## Crystals of space group Cmc2_1 that contain oxygen: volume per atom and density

We calculated the volume per atom and density of 12 crystals of space group Cmc2_1 that contain oxygen with PET-MAD-S 1.6, using UPET 0.3.1, and collected the results in the table. Mean atomic masses were taken from the formulas, not from the calculations.

| crystal | mean atomic mass (u) | volume per atom (Å³) | density (g/cm³) |
|---|---|---|---|
| LaTaO4 | 64.0 | 13.6 | 7.8 |
| Hf2N2O | 80.2 | 20.3 | 6.5 |
| Cs2PbO3 | 86.8 | 22.7 | 6.4 |
| Zn2CdO3 | 48.5 | 13.1 | 6.2 |
| La2Ti2O7 | 44.1 | 12.6 | 5.8 |
| Rb2PbO3 | 71.0 | 20.5 | 5.7 |
| Mg3Ti2O7 | 23.4 | 10.1 | 3.9 |
| Li2GeO3 | 22.4 | 10.5 | 3.5 |
| Na2SiO3 | 20.3 | 12.7 | 2.7 |
| Li2SiO3 | 15.0 | 9.7 | 2.6 |
| Li4ZrS3O | 25.7 | 17.5 | 2.4 |
| Si2P2O | 26.8 | 18.6 | 2.4 |

Among these crystals, Li2SiO3 has the smallest volume per atom (9.7 Å³) and Cs2PbO3 the largest (22.7 Å³). Crystals with a higher mean atomic mass mostly have a larger volume per atom as well. One pair that goes against it is LaTaO4 (mean atomic mass 64.0 u, volume per atom 13.6 Å³) and Si2P2O (mean atomic mass 26.8 u, volume per atom 18.6 Å³). LaTaO4 has the higher mean atomic mass, yet its volume per atom is smaller.